The rows hold 13 crystals of space group P4/mmm. Their density, longitudinal speed of sound and Debye temperature are calculated values, obtained with SevenNet-l3i5 in SevenNet. The mean atomic mass was not computed. It is read off the chemical formula.

| crystal | density (g/cm³) | mean atomic mass (u) | longitudinal speed of sound (km/s) | elastic Debye temperature (K) |
|---|---|---|---|---|
| AuPt | 19.44 | 196.03 | 3.56 | 188.2 |
| NbRhIr2 | 15.92 | 145.06 | 5.05 | 319.8 |
| BaSr2Hf3O9 | 7.62 | 66.14 | 6.17 | 483.6 |
| Cs2TaNbO6 | 7.34 | 63.57 | 6.56 | 519.8 |
| Sr3Hf2NbO9 | 6.75 | 57.12 | 6.37 | 475.8 |
| Rb2Hf2O5 | 6.67 | 67.55 | 4.70 | 328.6 |
| Sr2HfNbO6 | 6.45 | 54.26 | 6.38 | 464.5 |
| NaSr2AuO4 | 6.16 | 57.40 | 4.50 | 336.2 |
| ZrVC2 | 6.12 | 41.55 | 8.48 | 739.4 |
| NaEuZn2 | 5.02 | 76.43 | 2.57 | 161.2 |
| Sr2Ti2O5 | 4.82 | 39.00 | 6.47 | 509.3 |
| GeSnS2 | 4.67 | 63.86 | 4.55 | 286.4 |
| Cs2AgPBr6 | 4.44 | 88.41 | 2.94 | 169.6 |

Sort the rows by Debye temperature, and the longitudinal speed of sound mostly rises along with it. Compare BaSr2Hf3O9 with Sr2HfNbO6. The Debye temperature is 483.6 K for BaSr2Hf3O9 and 464.5 K for Sr2HfNbO6. The longitudinal speed of sound is 6.17 km/s and 6.38 km/s. So BaSr2Hf3O9 has the higher Debye temperature and yet the lower longitudinal speed of sound.

A further exception: NaSr2AuO4 has a higher Debye temperature than NbRhIr2 (336.2 K vs. 319.8 K), but its longitudinal speed of sound is lower (4.50 km/s vs. 5.05 km/s). At the top for Debye temperature stands ZrVC2, with 739.4 K. At the bottom stands NaEuZn2, with 161.2 K. Some of these crystals exist only on paper. Calculations of this kind do not show which ones can be made.